Calculated density of states near the Fermi level and Fermi velocity of crystals that contain palladium

For 8 crystals that contain palladium, the density of states near the Fermi level and Fermi velocity were obtained from AM05 calculations carried out with SIESTA, and the results are collected in the following table. All calculations start from geometries that had been relaxed with PBEsol.

| crystal | DOS within 0.2 eV of the Fermi level (states/eV per atom) | mean Fermi velocity (×10⁵ m/s) |
|---|---|---|
| LuPd2Sn (Heusler) | 0.439 | 5.8 |
| Mn2PdPt (Pmmm) | 0.467 | 5.3 |
| Fe2PdPt (Pmmm) | 0.645 | 4.5 |
| Ti2Pd (I4/mmm) | 0.621 | 4.2 |
| PdPt3 (Cmmm) | 1.829 | 3.3 |
| Co2PdPt (Pmmm) | 1.209 | 3.0 |
| FeCoPd (P3m1) | 1.208 | 2.4 |
| HfAlPd (half-Heusler) | 1.751 | 1.6 |

The density of states near the Fermi level is highest for PdPt3, with 1.829 states/eV per atom, and lowest for LuPd2Sn, with 0.439 states/eV per atom. As a rule, those crystals whose density of states near the Fermi level is higher have a Fermi velocity that is lower. Not every pair follows the trend. PdPt3, whose density of states near the Fermi level is higher than that of FeCoPd (1.829 states/eV per atom versus 1.208 states/eV per atom), has a Fermi velocity of 3.3 ×10⁵ m/s, which is higher than the 2.4 ×10⁵ m/s found for FeCoPd.